Calculated ionisation energy, surface energy and electron affinity for films with (0001) faces

The table below lists ionisation energy, surface energy and electron affinity for 9 films with (0001) faces, calculated with PBE in GPAW.

```
crystal,crystal structure,film,ionisation energy (eV),surface energy (J/m²),electron affinity (eV)
TiNiO3(0001),R-3,4.6 Å,2.255,1.70,2.219
ScInO3(0001),R-3,14.5 Å,6.070,1.05,3.282
NaMo3S3(0001),P6_3/m,4.4 Å,4.146,0.95,4.049
ZnSnO3(0001),R-3,9.5 Å,6.865,0.35,4.855
Na3P(0001),P6_3/mmc,4.4 Å,2.598,0.33,2.141
Li3Bi(0001),P6_3/mmc,17.0 Å,3.028,0.32,2.369
Te(0001),P3_121,5.9 Å,5.620,0.19,5.198
In2Se3(0001),R-3c,6.3 Å,5.657,0.13,4.959
Tl6TeO6(0001),R-3,11.2 Å,4.326,0.11,2.604
```

The electron affinity ranges from 2.141 eV for Na3P(0001) to 5.198 eV for Te(0001). The data show that a larger electron affinity is usually found alongside a higher ionisation energy. One departure from this concerns ScInO3(0001) and Te(0001). Although the ionisation energy of ScInO3(0001) is higher, at 6.070 eV against 5.620 eV, its electron affinity is smaller, at 3.282 eV against 5.198 eV.